We report the maximum shift of a host atom, density of states near the Fermi level and defect formation energy of 9 hydrogen interstitials. Each value was calculated with PBEsol, as implemented in VASP.

```
crystal,crystal structure,defect,max. shift of a host atom (Å),DOS within 0.4 eV of the Fermi level (states/eV per atom),defect formation energy (eV)
Y5Pb3,P6_3/mcm,"H interstitial, cell of 33 atoms",0.022,0.66,-0.8
ZrN,NiAs type,"H interstitial, +0.8% biaxial strain in the (0001) plane, cell of 37 atoms",0.044,0.24,0.5
Al,hcp,"H interstitial, cell of 37 atoms",0.050,0.40,0.6
IrRu,WC type,"H interstitial, cell of 37 atoms",0.050,0.93,0.6
YB2,P6/mmm,"H interstitial, cell of 25 atoms",0.056,0.30,-0.1
ScN,rock salt,"H interstitial, cell of 33 atoms",0.122,0.07,0.8
MgAl2Cu,Cmcm,"H interstitial, cell of 33 atoms",0.131,0.26,0.4
MgAgSb,I-4m2,"H interstitial, +1.2% biaxial strain in the (001) plane, cell of 25 atoms",0.200,0.18,1.2
Si4GeSn3,P-43m,"H interstitial, cell of 33 atoms",0.489,0.16,1.2
```

Of the crystals in the table, the H interstitial in Si4GeSn3 has the largest maximum shift of a host atom (0.489 Å) and the H interstitial in Y5Pb3 the smallest maximum shift of a host atom (0.022 Å). Where the defect formation energy is higher, the maximum shift of a host atom is usually larger too. The H interstitial in Al departs from this trend. Its defect formation energy is higher than that of the H interstitial in MgAl2Cu (0.6 eV against 0.4 eV), yet its maximum shift of a host atom is smaller (0.050 Å against 0.131 Å).

Each defect is neutral, and its energy refers to exchange of atoms with the pure elements.